Calculated band gap and electron affinity of films that contain oxygen

Listed here are band gap and electron affinity for 9 films that contain oxygen. The values were obtained from calculations with PBE in Quantum ESPRESSO.

| crystal | crystal structure | film | band gap (eV) | electron affinity (eV) |
|---|---|---|---|---|
| ZnSnO3(11-20) | R3c | 5.4 Å | 1.17 | 5.63 |
| SiO2(0001) | P3_121 | 7.3 Å | 3.51 | 4.92 |
| LuInO3(100) | C2/m | 17.5 Å | 2.06 | 4.19 |
| CaMoO4(001) | I4_1/a | 11.6 Å | 3.30 | 4.17 |
| Na4IrO4(001) | I4/m | 7.1 Å | 0.31 | 3.36 |
| TiZnO3(0001) | R-3 | 4.7 Å | 2.91 | 3.14 |
| ZrHfO4(100) | I-4m2 | 8.0 Å | 3.98 | 2.73 |
| La4S5O(010) | Cm | 6.4 Å | 2.11 | 2.47 |
| Rb2O(10-11) | R-3m | 18.2 Å | 0.27 | 1.48 |

No clear relation between the band gap and the electron affinity is seen in this table. At the top of the range in electron affinity stands ZnSnO3(11-20) with 5.63 eV. At the bottom stands Rb2O(10-11) with 1.48 eV.